Here you will find 8 crystals that contain cadmium together with their maximum zone-centre phonon frequency without LO shift and transverse speed of sound. Every value comes from a PBEsol calculation run in GPAW.

```
crystal       structure  max. phonon at Γ, no LO shift (cm⁻¹)  transverse speed of sound (km/s)
CdSnAs2           I-42d                                 224.0                               2.1
Cd2Hg2Te3Se        P3m1                                 166.8                               1.4
CdSnAsP      I2_12_12_1                                 319.0                               2.3
CdSnPbTe3          P3m1                                 130.1                               1.6
Cd2TeSe             R3m                                 173.8                               1.6
CdSnO3              R32                                 617.3                               2.6
Mg4ZnCdO6          P2/m                                 606.2                               4.1
Al2Cd              Immm                                 245.3                               1.7
```

- Crystals with a higher maximum zone-centre phonon frequency without LO shift tend to have a higher transverse speed of sound as well, though not in every case.
- The trend does not hold for Cd2Hg2Te3Se and CdSnPbTe3. Cd2Hg2Te3Se has a higher maximum zone-centre phonon frequency without LO shift than CdSnPbTe3 (166.8 cm⁻¹ and 130.1 cm⁻¹). Its transverse speed of sound of 1.4 km/s is still lower than the 1.6 km/s of CdSnPbTe3.
- Although CdSnO3 and Mg4ZnCdO6 match closely in maximum zone-centre phonon frequency without LO shift, at 617.3 cm⁻¹ and 606.2 cm⁻¹, they differ clearly in transverse speed of sound, at 2.6 km/s and 4.1 km/s.